### Volume per atom, formation energy and effective hole mass across a set of crystals of space group P3m1

Using the unnamed code with r2SCAN+D3(BJ), I calculated the volume per atom, formation energy and effective hole mass of 16 crystals of space group P3m1, as listed below.

```
crystal,volume per atom (Å³),formation energy (eV/atom),hole mass (mₑ)
Ga3InTe4,31.674,-0.41,0.225
HfSn2SeS5,23.332,-1.00,0.585
Zn3Te2Se,26.124,-0.61,0.273
AlGaTe2,30.795,-0.43,0.386
Ga3InS4,22.631,-0.79,0.470
GaIn3Se3S,27.550,-0.67,0.283
ZrTiSe2S2,22.341,-1.56,0.202
GeSnSe2S2,22.953,-0.35,0.484
Zn4Cd4SeS7,22.450,-0.88,0.470
TiSn2SeS5,22.299,-0.86,0.565
Ga3InSe4,25.684,-0.66,0.298
LiAsO2,12.843,-1.43,0.497
AlGa2Sb3,28.592,-0.22,0.110
ScAlTe3,31.445,-0.74,0.525
AsTeI,31.893,-0.24,0.507
ScSbTe3,35.406,-0.59,0.742
```

In terms of effective hole mass, ScSbTe3 was at the top with 0.742 mₑ and AlGa2Sb3 at the bottom with 0.110 mₑ. The formation energy did not follow the effective hole mass in any clear way here. With only one element replaced by the next one down its group, the effective hole mass went down each time (Ga3InS4 0.470 mₑ, Ga3InSe4 0.298 mₑ, Ga3InTe4 0.225 mₑ).